Here are 18 films that contain magnesium with their surface energy, ionisation energy and minimum direct gap. Every value was computed with PBEsol, and the runs were done in SIESTA 5.4.2.

\begin{tabular}{lrrrrr}
\hline
crystal & crystal structure & film & surface energy (J/m²) & ionisation energy (eV) & minimum direct gap (eV) \\
\hline
MgTe2(110) & Pa-3 & 12.4 Å & 0.577 & 4.653 & 0.820 \\
MgZn2HgS4(11-20) & P3m1 & 9.8 Å & 0.484 & 5.781 & 2.036 \\
Mg2ZnHgSe4(010) & Cm & 6.3 Å & 0.442 & 5.807 & 2.250 \\
SrMg2Bi2(11-20) & P-3m1 & 4.8 Å & 0.586 & 4.226 & 1.508 \\
Mg4InSb(11-20) & R-3m & 4.8 Å & 0.629 & 3.339 & 0.662 \\
MgAlInO4(11-20) & R3m & 8.2 Å & 1.408 & 5.715 & 1.915 \\
MgF2(100) & rutile & 9.3 Å & 0.886 & 9.094 & 6.396 \\
MgTa2O6(100) & P4\_2/mnm & 4.7 Å & 1.220 & 7.988 & 3.348 \\
Mg2Cd3Te5(11-20) & R3m & 6.9 Å & 0.362 & 5.433 & 2.004 \\
LiMgSb(110) & half-Heusler & 6.7 Å & 0.581 & 2.792 & 0.181 \\
MgGeN2(100) & Pna2\_1 & 11.0 Å & 1.842 & 4.691 & 1.455 \\
Mg3Se2S(010) & Cmc2\_1 & 3.6 Å & 0.469 & 6.149 & 3.490 \\
Mg2SiO4(010) & Pbam & 8.8 Å & 2.004 & 5.805 & 3.686 \\
MgSnO2(010) & P2\_1/m & 5.3 Å & 0.915 & 4.336 & 1.455 \\
MgSnSb2(11-20) & R3m & 9.3 Å & 0.442 & 4.737 & 0.470 \\
MgCd2S3(11-20) & P3m1 & 6.1 Å & 0.572 & 5.997 & 2.380 \\
Mg2GeSe3(11-20) & P-3m1 & 3.9 Å & 0.421 & 5.563 & 2.235 \\
MgCdTe2(11-20) & R3m & 7.0 Å & 0.372 & 5.461 & 2.000 \\
\hline
\end{tabular}

Crystals with a higher ionisation energy mostly have a larger minimum direct gap as well, though the trend is not strict. Not every crystal fits, though. MgSnSb2(11-20) has an ionisation energy of 4.737 eV against 4.226 eV for SrMg2Bi2(11-20), but its minimum direct gap, at 0.470 eV, is smaller than the 1.508 eV of SrMg2Bi2(11-20).

The mean minimum direct gap is 0.438 eV among the 3 crystals that contain antimony and 2.465 eV among the rest. At the top of the range, the minimum direct gap of MgF2(100) is largest, at 6.396 eV. At the bottom sits LiMgSb(110), with 0.181 eV.